The following values of surface energy and mean nearest-neighbour distance for 12 films that contain scandium are calculated, not measured. The calculations used SevenNet-l3i5 as implemented in SevenNet.

```
crystal         crystal structure    film  surface energy (J/m²)  mean nearest-neighbour distance (Å)
Sr2ScVO6(100)                I4/m  11.1 Å                    0.8                               2.0038
Sc2Ni2Sn(100)              P4/mbm  10.7 Å                    1.2                               2.5777
ScAlO3(100)                  C2/m  18.5 Å                    0.6                               1.8409
Sc6In2O(111)                Fm-3m   5.1 Å                    1.0                               2.4173
RbScO2(11-20)            P6_3/mmc   6.6 Å                    0.5                               2.1884
ScCd3(0001)              P6_3/mmc   7.2 Å                    0.7                               3.0523
Sc2TiSiO7(010)                 Cm  13.0 Å                    1.2                               1.7891
ScInO3(11-20)                 R3c   5.4 Å                    1.2                               2.0490
YSc2N3(110)                I4/mmm   9.3 Å                    0.9                               2.2351
ScNiSb(110)          half-Heusler  10.7 Å                    1.2                               2.6181
ScTaFeCo(110)                P4mm   6.5 Å                    1.5                               2.5143
ScZn(110)               CsCl type   7.0 Å                    0.9                               2.8255
```

Knowing the mean nearest-neighbour distance of a crystal in this set gives little indication of its surface energy.